The table lists electron affinity and band gap for 8 films that contain tellurium, calculated with PW91 in VASP. The geometries of the crystals come from an earlier relaxation with PBEsol.

```
crystal           crystal structure    film  electron affinity (eV)  band gap (eV)
ZnCdTe2(110)                  I-42d  11.1 Å                    3.71           1.52
SrTe(110)                 rock salt  11.7 Å                    2.66           1.39
Sn2TeS(11-20)                  R-3m   8.5 Å                    3.86           0.66
CdHgTeS(11-20)                 P3m1   4.4 Å                    3.58           1.97
AgInTe2(11-20)                  R3m   6.6 Å                    4.53           0.16
MgZnTe2(11-20)                  R3m   6.6 Å                    3.59           1.87
ZnTe(110)               zinc blende  10.7 Å                    3.40           1.77
Sc2GeTe2Se2(010)               Imm2   8.5 Å                    4.20           0.56
```

On the whole, electron affinity and band gap move in opposite directions here: where the electron affinity is larger, the band gap is mostly smaller. The tendency does not hold for MgZnTe2(11-20) and SrTe(110). Although the electron affinity of MgZnTe2(11-20) is larger (3.59 eV compared with 2.66 eV), its band gap of 1.87 eV is larger than the 1.39 eV of SrTe(110).